**Calculated distance to the site's neighbours and change in volume per atom for point defects in crystals that contain titanium**

For 18 point defects in crystals that contain titanium, we calculated the distance to the site's neighbours and change in volume per atom with rev-vdW-DF2, using VASP 6.6.1, and collect the results here.

\begin{tabular}{lrrrr}
\hline
crystal & crystal structure & defect & mean distance to neighbours (Å) & change in volume (\%) \\
\hline
TiTe2 & CdI2 type & V-doped, cell of 27 atoms & 2.7374 & -0.596 \\
TiMoS4 & P-6m2 & Hf-doped, cell of 24 atoms & 2.4947 & 1.867 \\
Ti2TaMoSe8 & Pmm2 & Hf-doped, cell of 24 atoms & 2.6381 & 1.615 \\
TiWTe4 & P-6m2 & 25\% Bi & 3.0570 & 0.408 \\
TiBr3 & R-3 & 12.5\% Mn & 2.6322 & 0.989 \\
TiCl3 & R-3 & 25\% Sn & 2.7265 & 11.495 \\
ZrTiSeS3 & P3m1 & Lu-doped, cell of 24 atoms & 2.6091 & 0.185 \\
TiS3 & P2\_1/m & Zr-doped, cell of 32 atoms & 2.6185 & 1.734 \\
Zr2TiVS8 & P-3m1 & Cl-doped, cell of 36 atoms & 2.6309 & 0.887 \\
ZrTi2S6 & P-3m1 & 4.17\% Br & 2.7500 & 0.773 \\
TiSeS & P-3m1 & Br-doped, cell of 24 atoms & 2.6610 & 2.744 \\
TiZnAs2S8 & C2 & 12.5\% P & 2.2416 & 1.395 \\
TiSnSe2S2 & P3m1 & As-doped, cell of 24 atoms & 2.6863 & 0.252 \\
Ti2TeSe2S & P3m1 & Nb-doped, cell of 24 atoms & 2.6858 & -0.118 \\
TiSn2S6 & P-3m1 & Sb-doped, cell of 36 atoms & 2.6139 & 0.176 \\
TiSnSeS3 & P3m1 & 16.7\% Bi & 3.0661 & 4.445 \\
TiMo3S8 & P-6m2 & 8.33\% Nb & 2.4465 & 0.236 \\
TiMoTe4 & P-6m2 & 6.25\% Sb, +1.5\% biaxial strain in the (0001) plane & 2.7745 & -0.951 \\
\hline
\end{tabular}

Here the distance to the site's neighbours does not follow the change in volume per atom in any obvious way.